### Calculated band gap, Debye temperature, elastic constant C44 and formation energy of crystals of space group P-43m

We calculated the band gap, Debye temperature, elastic constant C44 and formation energy of 8 crystals of space group P-43m. The method was LDA. The calculations ran in SIESTA 5.4.2.

| crystal | band gap (eV) | elastic Debye temperature (K) | C44 (GPa) | formation energy (eV/atom) |
|---|---|---|---|---|
| Tl4SnS4 | 0.709 | 108.7 | 4.9 | -0.408 |
| CdHg3Te4 | 0.000 | 141.0 | 20.3 | -0.115 |
| Li3TaS4 | 3.044 | 172.6 | 3.0 | -1.233 |
| TaAu3S4 | 0.763 | 178.4 | 11.9 | -0.340 |
| ZnCd3S4 | 1.368 | 247.1 | 30.2 | -0.801 |
| Hf4CoIr3Sb4 | 1.269 | 310.8 | 84.7 | -0.828 |
| Zr4CoIr3Sb4 | 1.284 | 340.9 | 79.4 | -0.866 |
| Si5Sn3 | 0.524 | 368.0 | 54.3 | 0.136 |

As a rule, a higher Debye temperature goes with a higher elastic constant C44 in this table. An exception is Si5Sn3. Its Debye temperature of 368.0 K is higher than the 310.8 K of Hf4CoIr3Sb4. Its elastic constant C44 of 54.3 GPa is lower than the 84.7 GPa of Hf4CoIr3Sb4. The highest elastic constant C44 in the table belongs to Hf4CoIr3Sb4, at 84.7 GPa. The lowest belongs to Li3TaS4, at 3.0 GPa. Group the crystals by whether they contain sulfur. There are 4 that do, with a mean elastic constant C44 of 12.5 GPa. The others have a mean elastic constant C44 of 59.7 GPa.

Band gaps calculated with LDA are usually smaller than measured ones.